## Computed ionisation energy, minimum direct gap and electron affinity for films with (001) faces

We collect here the ionisation energy, minimum direct gap and electron affinity of 8 films with (001) faces. PW91 calculations in VASP provide every value. Before these calculations, the crystal structures had been relaxed with PBEsol.

| crystal | crystal structure | film | ionisation energy (eV) | minimum direct gap (eV) | electron affinity (eV) |
|---|---|---|---|---|---|
| LiAlO2(001) | P4_12_12 | 7.8 Å | 6.352 | 3.797 | 2.555 |
| TiO2(001) | I4_1/amd | 16.7 Å | 6.249 | 1.771 | 4.846 |
| SiGeN2O(001) | P2_1 | 9.6 Å | 6.528 | 2.927 | 3.856 |
| ZrHfO4(001) | P2_1 | 10.5 Å | 3.831 | 2.227 | 1.604 |
| YNbO4(001) | P2/c | 13.1 Å | 7.241 | 3.490 | 3.924 |
| MgZr2O5(001) | Cmcm | 10.4 Å | 5.406 | 3.871 | 1.652 |
| SiO2(001) | P4_12_12 | 8.8 Å | 8.137 | 3.716 | 4.454 |
| AlNO4(001) | P2_1 | 7.9 Å | 8.270 | 1.764 | 6.507 |

The ionisation energy and the electron affinity mostly rise together in this table. SiGeN2O(001) and TiO2(001) run against this trend: SiGeN2O(001) has the higher ionisation energy (6.528 eV against 6.249 eV), yet its electron affinity is smaller, 3.856 eV against 4.846 eV. At the top of the range in ionisation energy stands AlNO4(001) with 8.270 eV. At the bottom stands ZrHfO4(001) with 3.831 eV. For LiAlO2(001) the ionisation energy is 6.352 eV and for TiO2(001) it is 6.249 eV, almost the same, but the electron affinity reaches 2.555 eV and 4.846 eV respectively.